Collected here are 17 crystals of space group Imma together with their formation energy, volume per atom and band gap on the k-point mesh, as calculated in VASP with PBE+U. Zero stands for any gap under 0.1 eV. The mean atomic mass in the table is not a result of the calculations but follows directly from the formula.

| crystal | formation energy (eV/atom) | volume per atom (Å³) | gap on the k-point mesh (eV) | mean atomic mass (u) |
|---|---|---|---|---|
| MnGaTl2F7 | -2.662 | 16.6 | 3.2 | 60.6 |
| Ba2InCoO5 | -2.340 | 16.1 | 1.6 | 58.7 |
| CsMnAgF6 | -2.469 | 17.8 | 0.0 | 45.5 |
| CsNi2F5 | -2.414 | 16.6 | 2.0 | 43.2 |
| ZnNiAg2F7 | -1.952 | 13.4 | 0.0 | 43.0 |
| RbMnAgF6 | -2.453 | 16.7 | 0.0 | 40.3 |
| RbZnCoF6 | -2.577 | 15.8 | 1.4 | 36.0 |
| Li2EuGaF7 | -3.317 | 12.7 | 2.1 | 33.5 |
| CrFe2O4 | -1.922 | 11.2 | 1.6 | 32.5 |
| RbAlFeF6 | -3.328 | 14.9 | 3.9 | 31.4 |
| RbMnAlF6 | -3.448 | 15.4 | 4.1 | 31.3 |
| KAlCoF6 | -3.230 | 14.5 | 3.4 | 26.6 |
| Li2GaFeF7 | -2.873 | 12.4 | 3.0 | 24.8 |
| Li2CoNiO4 | -1.648 | 8.4 | 0.0 | 24.4 |
| Li2FeCuF7 | -2.550 | 12.1 | 0.0 | 24.2 |
| Na2AlCoF7 | -3.183 | 12.5 | 3.6 | 24.1 |
| Mg3CoSi2O8 | -2.919 | 9.9 | 2.7 | 22.6 |

Crystals with a higher formation energy tend to have a smaller band gap on the k-point mesh. CrFe2O4 and CsMnAgF6 provide a counterexample. The formation energy of CrFe2O4 is higher (-1.922 eV/atom against -2.469 eV/atom), but the band gap on the k-point mesh of CrFe2O4 is larger (1.6 eV against 0.0 eV).